Using CP2K at the PBE level, we obtained the bulk modulus and volume per atom of 9 crystals of space group Fm-3m that contain oxygen, as listed below.

```
crystal    bulk modulus (GPa)  volume per atom (Å³)
Ba6SnPbO2                  35                  34.6
Ca6Ge2SO                   45                  25.4
Ca6SnPbO2                  51                  23.4
Ca6GeSnO2                  55                  22.3
K2NbBiO6                   96                  14.3
Ba2TiTaO6                 160                  13.6
Sr2ZrTiO6                 160                  13.4
K2NbSbO6                  149                  13.3
LiRePb2O6                  94                  12.9
```

- Averaged over the 3 crystals that contain tin, the bulk modulus is 47 GPa. The remaining ones average 117 GPa.
- A higher bulk modulus mostly goes together with a smaller volume per atom.
- Exceptions do occur. Ba2TiTaO6 has a higher bulk modulus than LiRePb2O6 (160 GPa against 94 GPa), yet its volume per atom is larger (13.6 Å³ against 12.9 Å³).

With PBE, calculated volumes tend to be slightly too large, and the densities correspondingly slightly too low.